The table below lists the outward shift of the neighbours, defect formation energy and maximum shift of a host atom of 11 point defects in crystals that contain titanium, calculated with PBEsol in Quantum ESPRESSO.

| crystal | crystal structure | defect | mean outward shift of neighbours (Å) | defect formation energy (eV) | max. shift of a host atom (Å) |
|---|---|---|---|---|---|
| Ti2TaNbC4 | R3m | Ti-on-Nb antisite, cell of 32 atoms | −0.024 | −0.764 | 0.03 |
| ZrTi2 | P6/mmm | Ti-on-Zr antisite, cell of 36 atoms | −0.038 | −0.010 | 0.04 |
| Ti2MnCo | Heusler | Ti-on-Mn antisite, cell of 32 atoms | 0.057 | 1.574 | 0.06 |
| Ti2CN | R-3m | N vacancy, cell of 31 atoms | 0.063 | 2.945 | 0.07 |
| ZrTiC2 | R-3m | Zr vacancy, cell of 27 atoms | 0.069 | 9.050 | 0.07 |
| BaTiO3 | Amm2 | Ba vacancy, cell of 29 atoms | 0.039 | 9.155 | 0.09 |
| Zr2HfTiO8 | Pm | O vacancy (site 6 of 8), cell of 23 atoms | −0.036 | 5.377 | 0.12 |
| Ba2ZrTiO6 | Fm-3m | Zr vacancy, cell of 39 atoms | 0.110 | 15.489 | 0.13 |
| Ba3TiFe2O9 | P-3m1 | Fe vacancy (site 3 of 3), cell of 29 atoms | 0.136 | 4.183 | 0.15 |
| BaSrTi2O6 | I4mm | Ti vacancy, cell of 29 atoms | 0.110 | 14.962 | 0.21 |
| TiSiC2 | P6_3mc | Si-on-C antisite (next to 3 Si and 1 Ti), cell of 32 atoms | 0.309 | 2.510 | 0.72 |

The Si-on-C antisite in TiSiC2 has the largest maximum shift of a host atom in the set, at 0.72 Å, while the smallest maximum shift of a host atom belongs to the Ti-on-Nb antisite in Ti2TaNbC4, at 0.03 Å. On the whole, the larger the maximum shift of a host atom, the larger the outward shift of the neighbours. The trend has exceptions. The O vacancy in Zr2HfTiO8 has a larger maximum shift of a host atom than the Ti-on-Mn antisite in Ti2MnCo (0.12 Å against 0.06 Å), yet its outward shift of the neighbours, −0.036 Å, is smaller than that of the Ti-on-Mn antisite in Ti2MnCo, 0.057 Å.